# Table of effective hole mass and density for crystals of space group P-6m2 that contain sulfur

Calculations with r2SCAN in GPAW 26.7.0 yield the effective hole mass and density of 7 crystals of space group P-6m2 that contain sulfur, which the table collects.

```
crystal,hole mass (mₑ),density (g/cm³)
Ba2Li2CS,2.93,4.14
SrLi4CS,0.74,2.12
Y2BeP2S,0.51,3.10
Sc2BeP2S,0.43,2.50
Lu2BeP2S,0.43,5.32
BeAl2P2S,0.42,2.32
BeIn2P2S,0.37,4.05
```

Knowing the effective hole mass of a crystal here says little about its density. Of the crystals in the table, Ba2Li2CS has the largest effective hole mass, 2.93 mₑ, and BeIn2P2S the smallest effective hole mass, 0.37 mₑ.